### Crystals that contain selenium compared by band gaps

Using VASP and revPBE, I worked out the band gaps of 13 crystals that contain selenium. The results are gathered in the table. The geometries were relaxed beforehand, using PBE. The mean atomic mass in the table follows from the formula alone, not from any calculation.

<table>
<tr><th>crystal</th><th>mean atomic mass (u)</th><th>band gap (eV)</th></tr>
<tr><td>Zn3Be2Te3SeS (Pm)</td><td>70.8</td><td>0.72</td></tr>
<tr><td>VMoSe5 (I4mm)</td><td>77.4</td><td>0.00</td></tr>
<tr><td>CsLiNb2Se6 (R32)</td><td>79.9</td><td>0.00</td></tr>
<tr><td>Zn6Be4Te6SeS3 (Pm)</td><td>68.5</td><td>0.62</td></tr>
<tr><td>Cr2FeSe2S2 (C2/m)</td><td>54.6</td><td>0.00</td></tr>
<tr><td>Sc2GeTe3Se (Imm2)</td><td>89.2</td><td>0.32</td></tr>
<tr><td>Zn6Be4Te6Se3S (Pm)</td><td>73.1</td><td>0.85</td></tr>
<tr><td>Cd2TeSe (P3m1)</td><td>107.8</td><td>0.29</td></tr>
<tr><td>NaLiNb2Se6 (R32)</td><td>69.0</td><td>0.00</td></tr>
<tr><td>Zr3HfSe8 (Pmm2)</td><td>90.3</td><td>0.45</td></tr>
<tr><td>CdPbTeSe (R3m)</td><td>131.5</td><td>0.19</td></tr>
<tr><td>FeCuSeO (P3m1)</td><td>53.6</td><td>0.00</td></tr>
<tr><td>TaRuSe4 (P2_1/c)</td><td>99.7</td><td>0.00</td></tr>
</table>

Knowing the mean atomic mass of a crystal in this table does not help much in guessing its band gap. The 3 crystals that contain beryllium have a mean band gap of 0.73 eV, the others one of 0.12 eV.